For 6 films with (10-10) faces, the electron affinity, ionisation energy and band gap given below were calculated with PBE, using VASP.

```
crystal         crystal structure                     film  electron affinity (eV)  ionisation energy (eV)  band gap (eV)
Si3Sn(10-10)                P-3m1         10.5 Å, H-capped                   3.948                   4.258            0.3
GaAs(10-10)              wurtzite                   14.1 Å                   4.214                   4.873            0.7
CdTe(10-10)                     –  12 Å, Te at the surface                   4.128                   5.315            1.2
CdS(10-10)               wurtzite                   14.6 Å                   4.598                   5.956            1.4
Ga3AlN4(10-10)                  –  11 Å, Al at the surface                   3.815                   5.421            1.6
SiO2(10-10)                P3_121                   11.6 Å                   5.059                   7.439            2.4
```

The table shows a tendency for the ionisation energy to rise with the band gap. Although Ga3AlN4(10-10) has a larger band gap than CdS(10-10) (1.6 eV and 1.4 eV), its ionisation energy of 5.421 eV is lower than the 5.956 eV of CdS(10-10). The largest and smallest values of the band gap are those of SiO2(10-10) (2.4 eV) and Si3Sn(10-10) (0.3 eV).